## Computed electron affinity, ionisation energy and band gap for films that contain phosphorus

The table below lists the electron affinity, ionisation energy and band gap of 8 films that contain phosphorus, all calculated with HSE06@PBE in GPAW 26.7.0. Each structure entered these calculations after a prior relaxation with r2SCAN.

```
crystal         crystal structure    film  electron affinity (eV)  ionisation energy (eV)  band gap (eV)
AlP(11-20)               wurtzite   9.7 Å                    3.56                   6.246           2.68
GaP(10-10)               wurtzite  10.0 Å                    3.55                   5.667           2.11
ZnSiAsP(010)                   Cc   3.9 Å                    4.04                   6.060           2.02
BeCdSn2P4(100)                I-4  14.2 Å                    4.50                   5.032           0.53
AlGaAsP(11-20)               P3m1   3.9 Å                    3.43                   6.133           2.70
Ga5As4P(100)                 Imm2   6.0 Å                    4.60                   5.482           0.88
B3P2N(100)                   Imm2   9.0 Å                    4.16                   6.133           1.98
Al2BAsP2(100)               I-4m2   3.6 Å                    3.12                   5.633           2.51
```

The electron affinity and the band gap tend to move in opposite directions: where the electron affinity is larger, the band gap is mostly smaller. This is not without exceptions. AlP(11-20), whose electron affinity of 3.56 eV is larger than that of GaP(10-10) (3.55 eV), has a band gap of 2.68 eV, which is larger than the 2.11 eV of GaP(10-10). Averaged over the 3 entries that contain aluminium, the band gap is 2.63 eV, compared with 1.50 eV for the rest. At one end of the range stands AlGaAsP(11-20), whose band gap of 2.70 eV is the largest in the table, and at the other end BeCdSn2P4(100), with 0.53 eV.